Calculated density of states near the Fermi level and Fermi velocity for a set of crystals that contain indium

For 6 crystals that contain indium, the density of states near the Fermi level and Fermi velocity given below were computed with SIESTA at the WC level. The crystal structures were relaxed beforehand with PBE. The mean atomic mass listed in the table is derived from the composition rather than from the calculations.

```
crystal,structure,mean atomic mass (u),DOS within 0.2 eV of the Fermi level (states/eV per atom),mean Fermi velocity (×10⁵ m/s)
InAg,WC type,111,0.305,11.275
NaSrIn2,Heusler,85,0.528,8.028
InAs,rock salt,95,0.612,7.929
ScInCu2,Heusler,72,0.374,6.060
InCuSeS,P3m1,72,0.193,2.586
InCuO2,R3m,53,0.387,1.859
```

- A higher Fermi velocity is, for the most part, accompanied by a higher mean atomic mass.
- This tendency is not without exceptions. Although NaSrIn2 has the higher Fermi velocity (8.028 ×10⁵ m/s against 7.929 ×10⁵ m/s for InAs), its mean atomic mass of 85 u is lower than that of InAs, 95 u.
- Among the crystals considered, InAg has the highest Fermi velocity (11.275 ×10⁵ m/s), while InCuO2 has the lowest (1.859 ×10⁵ m/s).